This table holds calculated effective hole mass, mean nearest-neighbour distance and effective electron mass for 10 single layers. The method is PBE, and the program is SIESTA.

| crystal | hole mass (mₑ) | mean nearest-neighbour distance (Å) | electron mass (mₑ) |
|---|---|---|---|
| BiSbTeSe2 | 0.71 | 2.98 | 0.111 |
| InSbTeSe2 | 0.41 | 2.89 | 0.286 |
| Sn2TeSe | 0.11 | 2.86 | 0.110 |
| ScSbTeSe2 | 0.44 | 2.84 | 0.183 |
| SnSeS | 0.39 | 2.68 | 0.363 |
| YCl3 | 3.07 | 2.66 | 2.389 |
| ZrSeS | 0.21 | 2.62 | 0.439 |
| GeSnSe2S2 | 0.44 | 2.57 | 0.323 |
| Hf4SeS7 | 0.24 | 2.56 | 0.401 |
| GaSBr | 0.46 | 2.49 | 0.744 |

Crystals with a larger mean nearest-neighbour distance mostly have a smaller effective electron mass. YCl3 and Hf4SeS7 go against this. YCl3 has the larger mean nearest-neighbour distance, 2.66 Å to 2.56 Å, while its effective electron mass of 2.389 mₑ is larger than the 0.401 mₑ of Hf4SeS7.